# Calculated mean nearest-neighbour distance, density of states near the Fermi level and maximum atomic spin moment of films with (001) faces

We calculated the mean nearest-neighbour distance, density of states near the Fermi level and maximum atomic spin moment of 6 films with (001) faces with PBEsol, using GPAW. The values are collected below.

```json
[
  {"crystal": "Cr5Ni2(001)", "crystal structure": "–", "film": "10 Å, Ni at the surface", "mean nearest-neighbour distance (Å)": 2.41, "DOS within 0.2 eV of the Fermi level (states/eV per atom)": 1.21, "max. spin moment of an atom (μB)": 0.5},
  {"crystal": "MnAu2(001)", "crystal structure": "I4/mmm", "film": "8.7 Å", "mean nearest-neighbour distance (Å)": 2.75, "DOS within 0.2 eV of the Fermi level (states/eV per atom)": 0.58, "max. spin moment of an atom (μB)": 3.9},
  {"crystal": "Fe(001)", "crystal structure": "fcc", "film": "3.6 Å", "mean nearest-neighbour distance (Å)": 2.42, "DOS within 0.2 eV of the Fermi level (states/eV per atom)": 0.87, "max. spin moment of an atom (μB)": 2.6},
  {"crystal": "CoPt(001)", "crystal structure": "Pmma", "film": "4.6 Å", "mean nearest-neighbour distance (Å)": 2.55, "DOS within 0.2 eV of the Fermi level (states/eV per atom)": 1.19, "max. spin moment of an atom (μB)": 2.0},
  {"crystal": "Ni3Pd2(001)", "crystal structure": "Immm", "film": "13.3 Å", "mean nearest-neighbour distance (Å)": 2.46, "DOS within 0.2 eV of the Fermi level (states/eV per atom)": 1.67, "max. spin moment of an atom (μB)": 0.8},
  {"crystal": "Ta2Fe7(001)", "crystal structure": "–", "film": "13 Å, Ta at the surface", "mean nearest-neighbour distance (Å)": 2.45, "DOS within 0.2 eV of the Fermi level (states/eV per atom)": 1.06, "max. spin moment of an atom (μB)": 2.3}
]
```

Sorting by density of states near the Fermi level roughly reverses the order by maximum atomic spin moment: a higher density of states near the Fermi level mostly goes with a smaller maximum atomic spin moment. Compare Ni3Pd2(001) and Cr5Ni2(001): the density of states near the Fermi level of Ni3Pd2(001) is higher (1.67 states/eV per atom against 1.21 states/eV per atom), while its maximum atomic spin moment of 0.8 μB is larger than the 0.5 μB of Cr5Ni2(001).